Computed formation energy and volume per atom of selected crystals of space group R-3m

Here we collect calculated formation energy and volume per atom for 8 crystals of space group R-3m. The calculations used PET-OMat-S and were run in UPET. No calculation was needed for the mean atomic mass, since it follows from the formula.

```json
[
  {"crystal": "HfTi2V2N5", "mean atomic mass (u)": 44.6, "formation energy (eV/atom)": -1.4608, "volume per atom (Å³)": 9.75},
  {"crystal": "Zr2Ru3N5", "mean atomic mass (u)": 55.6, "formation energy (eV/atom)": -0.4693, "volume per atom (Å³)": 10.52},
  {"crystal": "ZrVC2", "mean atomic mass (u)": 41.5, "formation energy (eV/atom)": -0.6030, "volume per atom (Å³)": 10.95},
  {"crystal": "Li4InAgSi2", "mean atomic mass (u)": 38.3, "formation energy (eV/atom)": -0.1425, "volume per atom (Å³)": 15.51},
  {"crystal": "AuPd", "mean atomic mass (u)": 151.7, "formation energy (eV/atom)": -0.0849, "volume per atom (Å³)": 16.58},
  {"crystal": "MgNi4S8", "mean atomic mass (u)": 39.7, "formation energy (eV/atom)": -0.3753, "volume per atom (Å³)": 17.92},
  {"crystal": "NiCuTe2", "mean atomic mass (u)": 94.4, "formation energy (eV/atom)": -0.0402, "volume per atom (Å³)": 19.60},
  {"crystal": "Mn4GeTe5", "mean atomic mass (u)": 93.0, "formation energy (eV/atom)": -0.0761, "volume per atom (Å³)": 24.85}
]
```

The formation energy is highest for NiCuTe2 (-0.0402 eV/atom) and lowest for HfTi2V2N5 (-1.4608 eV/atom). Crystals with a larger volume per atom mostly have a higher formation energy as well, though this is a tendency and not a strict rule. Compare ZrVC2 with Zr2Ru3N5. Although ZrVC2 has the larger volume per atom (10.95 Å³ versus 10.52 Å³), its formation energy of -0.6030 eV/atom is lower than the -0.4693 eV/atom of Zr2Ru3N5.